Values of volume per atom and formation energy calculated for crystals that contain copper

Calculations with PBE, carried out in GPAW, provided the volume per atom and formation energy of the 13 crystals that contain copper given in the table.

```
crystal             volume per atom (Å³)  formation energy (eV/atom)
NiCu2Ru (Pmm2)                      12.3                        0.17
MnCu3 (Cu3Au type)                  12.8                        0.13
CuRh (WC type)                      13.4                        0.09
GaCu6Sn (P-6m2)                     13.8                       −0.03
AlCu7Ag8 (P3m1)                     15.3                        0.07
ZnCuAu (Imma)                       16.3                        0.02
Al3CuAg (P3m1)                      16.6                       −0.05
Cu2AgAu2PdSn2 (Pm)                  17.6                       −0.12
Sc4AlCu3 (Im-3m)                    18.0                       −0.32
CuSbS2 (R-3m)                       19.2                       −0.10
KInCuS3 (Imm2)                      22.1                       −0.38
In2CuAgSe4 (I-4)                    27.1                       −0.43
CuAgHgI4 (P222)                     37.9                       −0.39
```

The formation energies and volumes per atom in the table are broadly anticorrelated: crystals with a higher formation energy mostly show a smaller volume per atom. Counter to this tendency, the volume per atom of AlCu7Ag8 (15.3 Å³) is larger than that of GaCu6Sn (13.8 Å³), even though the formation energy of AlCu7Ag8 is higher (0.07 eV/atom vs −0.03 eV/atom). When the crystals are divided according to whether they contain silver, the mean volume per atom is 22.9 Å³ for the 5 that do and 16.0 Å³ for those that do not.